Using MACE-MPA-0 in MACE, we calculated the surface energy and mean nearest-neighbour distance of 8 films with (11-20) faces, and the results are listed below.

| crystal | crystal structure | film | surface energy (J/m²) | mean nearest-neighbour distance (Å) |
|---|---|---|---|---|
| CdZnS2(11-20) | R3m | 6.0 Å | 0.37 | 2.367 |
| CaAlSi(11-20) | P-6m2 | 4.2 Å | 0.96 | 2.686 |
| CuCl(11-20) | wurtzite | 3.8 Å | 0.00 | 2.239 |
| SrMg2As2(11-20) | P-3m1 | 4.4 Å | 0.69 | 2.697 |
| AlGaSbAs(11-20) | P3m1 | 8.3 Å | 0.43 | 2.506 |
| GaAl3As4(11-20) | R3m | 6.0 Å | 0.64 | 2.444 |
| VB2(11-20) | P6/mmm | 7.5 Å | 3.38 | 1.887 |
| MgZnCdO3(11-20) | P3m1 | 6.7 Å | 0.84 | 1.974 |

In this table, mean nearest-neighbour distance and surface energy show no clear relation to each other. The table spans surface energy values from 0.00 J/m² for CuCl(11-20) up to 3.38 J/m² for VB2(11-20).